Calculated minimum direct gaps of crystals that contain oxygen

This table gives calculated values of minimum direct gaps for 19 crystals that contain oxygen. The calculations were done with LDA in VASP 6.6.1. The crystal structures used here had already been relaxed with PBE, which is a different method. The mean atomic mass is included for comparison. It follows from the formula rather than from the calculations. Whether every one of these crystals can be made is not something these calculations reveal, and some exist only on paper.

\begin{tabular}{lrrr}
\hline
crystal & structure & minimum direct gap (eV) & mean atomic mass (u) \\
\hline
ScInCdO4 & R3m & 1.1 & 48.03 \\
Nb2Cd2O7 & Fd-3m & 2.1 & 47.51 \\
ZrHfGe2O8 & P2 & 3.3 & 45.25 \\
LuTaO4 & P2/c & 4.3 & 69.99 \\
Ta2NbVO10 & Amm2 & 1.9 & 47.55 \\
NaLiI6O16 & P-4 & 3.0 & 43.64 \\
HfO2 & Pbca & 3.8 & 70.16 \\
La2Ti2O7 & Cmc2\_1 & 3.0 & 44.14 \\
Y2O3 & Ia-3 & 4.0 & 45.16 \\
ScBO3 & R-3c & 4.0 & 20.75 \\
Y2O3 & P2\_1/m & 2.7 & 45.16 \\
SiO2 & P4\_2/mnm & 4.8 & 20.03 \\
GeO2 & P6\_222 & 2.9 & 34.88 \\
LaAlO3 & P3m1 & 2.4 & 42.78 \\
CeO2 & rutile & 2.0 & 57.37 \\
HfO2 & I4\_1/amd & 4.4 & 70.16 \\
BaO2 & I4/mmm & 2.1 & 56.44 \\
LiNbO3 & C2/c & 3.5 & 29.57 \\
CaWO4 & I4\_1/amd & 4.3 & 47.99 \\
\hline
\end{tabular}

For these crystals, the minimum direct gap and the mean atomic mass do not appear to be related in any clear way. Of the crystals in the table, SiO2 has the largest minimum direct gap, at 4.8 eV, and ScInCdO4 has the smallest, at 1.1 eV.